### Maximum atomic spin moment, change in volume per atom and maximum gap near the Fermi level for a set of sulfur-doped crystals that contain fluorine

Using GPAW 26.7.0 with PBEsol, maximum atomic spin moment, change in volume per atom and maximum gap near the Fermi level were computed for 6 sulfur-doped crystals that contain fluorine, and these values make up the table below.

| crystal | crystal structure | defect | max. spin moment of an atom (μB) | change in volume (%) | max. gap near the Fermi level (eV) |
|---|---|---|---|---|---|
| KIF4 | I4/mcm | S-doped, cell of 24 atoms | 0.4 | −2.500 | 1.3 |
| CsBrF4 | Immm | S-doped, cell of 24 atoms | 0.4 | −1.010 | 1.3 |
| AlTlF4 | I4/mcm | S-doped, cell of 24 atoms | 0.3 | 5.309 | 2.0 |
| BaSrI2F2 | P2_1/m | S-doped, cell of 24 atoms | 0.3 | −0.773 | 2.5 |
| SrClF | P4/nmm | S-doped, cell of 24 atoms | 0.4 | 0.677 | 4.2 |
| SrF2 | fluorite | S-doped, cell of 24 atoms | 0.4 | 5.991 | 4.7 |

Averaged over the 3 crystals that contain strontium, the maximum gap near the Fermi level comes to 3.8 eV, compared with 1.5 eV for the rest. If the rows are compared pairwise, the one with the larger maximum gap near the Fermi level usually also has the larger change in volume per atom. Compare S-doped BaSrI2F2 with S-doped AlTlF4. With 2.5 eV against 2.0 eV, S-doped BaSrI2F2 has the larger maximum gap near the Fermi level, and still its change in volume per atom is smaller: −0.773 % against 5.309 %.